A table of crystals with the bcc structure with their lattice parameter a and density

We list below the lattice parameter a and density of 8 crystals with the bcc structure. None of these numbers is measured: all come from PBE+D4 calculations run in VASP.

| crystal | a (Å) | density (g/cm³) |
|---|---|---|
| W | 3.162 | 19.3 |
| Pd | 3.107 | 11.8 |
| Pb | 3.921 | 11.4 |
| Fe | 2.804 | 8.4 |
| Sb | 3.744 | 7.7 |
| Sc | 3.641 | 3.1 |
| C | 2.375 | 3.0 |
| K | 5.207 | 0.9 |

Of all the crystals in the table, K has the largest lattice parameter a, 5.207 Å, and C the smallest, 2.375 Å. In this table, the density and the lattice parameter a show no clear relation to each other.